### Crystals that contain potassium: band gap and volume per atom

Using VASP 6.6.1 with LAK, we calculated the band gap and volume per atom for 11 crystals that contain potassium. The table shows what came out.

```
crystal,band gap (eV),volume per atom (Å³)
KHF2 (I4/mcm),7.80,12.774
K3NaSe2O8 (P-3m1),4.64,15.486
KScZr2O6 (Amm2),4.00,14.436
KScTi2O6 (Amm2),2.84,12.099
KYSn2O6 (Amm2),2.49,13.357
K2TaNbO6 (Fm-3m),2.35,12.969
KBeSb (P6_3/mmc),1.23,28.427
KPt2Se3 (R-3m),1.15,26.399
KAs2 (cubic Laves),0.00,24.552
KN2 (I4/mmm),0.00,17.966
KSb2 (cubic Laves),0.00,33.827
```

The volume per atom and the band gap mostly move in opposite directions here. The tendency does not hold everywhere. Compare K3NaSe2O8 and K2TaNbO6: the volume per atom is 15.486 Å³ for K3NaSe2O8 and 12.969 Å³ for K2TaNbO6, while the band gap is 4.64 eV for K3NaSe2O8 and 2.35 eV for K2TaNbO6, so the band gap of K3NaSe2O8 is larger. The tendency does not hold for KBeSb and KN2 either. The volume per atom is larger for KBeSb (28.427 Å³) than for KN2 (17.966 Å³), but the band gap of KBeSb is larger, 1.23 eV as opposed to 0.00 eV. The largest volume per atom belongs to KSb2 (33.827 Å³). The smallest volume per atom belongs to KScTi2O6 (12.099 Å³). KHF2 (12.774 Å³) and K2TaNbO6 (12.969 Å³) match closely in volume per atom. In band gap they are clearly apart, with 7.80 eV and 2.35 eV.

It is worth keeping in mind that such calculations cannot tell us whether each of these crystals can be made, and a few exist only on paper.